### Effective electron mass, band gap and density of crystals that contain mercury

The table lists the calculated effective electron mass, band gap and density of 10 crystals that contain mercury, obtained with PBE in VASP.

| crystal | electron mass (mₑ) | band gap (eV) | density (g/cm³) |
|---|---|---|---|
| Li2HgSi2O6 (R-3) | 0.415 | 1.565 | 4.17 |
| Mg3Zn2Hg3S8 (C2/m) | 0.241 | 1.487 | 5.13 |
| Mg2ZnHgTe4 (I-4) | 0.110 | 1.125 | 5.08 |
| TiHgN2 (P3m1) | 0.450 | 1.107 | 7.81 |
| Mg4Zn3HgTe6Se2 (Cm) | 0.114 | 1.046 | 4.74 |
| Zn4HgS5 (R3m) | 0.136 | 0.844 | 4.82 |
| MgZnCdHgTe4 (I-4) | 0.066 | 0.673 | 5.55 |
| ZnIn4HgO8 (F-43m) | 0.109 | 0.522 | 7.17 |
| Zn6HgTe7 (R3m) | 0.051 | 0.362 | 5.78 |
| Zn5HgTe6 (P3m1) | 0.051 | 0.356 | 5.83 |

The band gap ranges from 0.356 eV for Zn5HgTe6 to 1.565 eV for Li2HgSi2O6. Crystals with a larger effective electron mass generally have a larger band gap. TiHgN2 departs from this: its effective electron mass is larger than that of Mg3Zn2Hg3S8 (0.450 mₑ against 0.241 mₑ), yet its band gap is smaller (1.107 eV against 1.487 eV). A second deviation occurs between Zn4HgS5 and Mg2ZnHgTe4, where the larger effective electron mass belongs to Zn4HgS5 (0.136 mₑ against 0.110 mₑ) but the band gap of Zn4HgS5, 0.844 eV, is smaller than that of Mg2ZnHgTe4, 1.125 eV. For the 5 crystals that contain tellurium, the mean band gap is 0.712 eV, against 1.105 eV for the others. Densities from PBE are usually slightly too low, because the volumes it gives are slightly larger than measured.